For this entry we calculated the density and lattice parameter a of 19 crystals of the Cu3Au type, using PBEsol+D3(BJ)+ATM as implemented in GPAW.

```
crystal  density (g/cm³)  a (Å)
AlCo3               7.86   3.51
Co3W               13.61   3.53
Fe3Ge               8.74   3.57
Ni3Pt              13.33   3.59
AlCu3               7.72   3.60
Cu3Pd              10.29   3.63
CoPd3              11.68   3.77
Rh3Ir              15.44   3.78
TiRh3              10.94   3.78
NbRu3              11.77   3.82
Al3Cu               4.20   3.85
TiPt3              18.13   3.87
PtMo3              13.57   3.90
Pt3Sn              18.63   3.97
Au3Pd              17.88   4.02
Ag3Au              13.28   4.02
Ti3Sn               6.51   4.06
InAg3              10.66   4.09
In3Sb               7.73   4.64
```

Knowing the density of a crystal here does not tell you much about its lattice parameter a.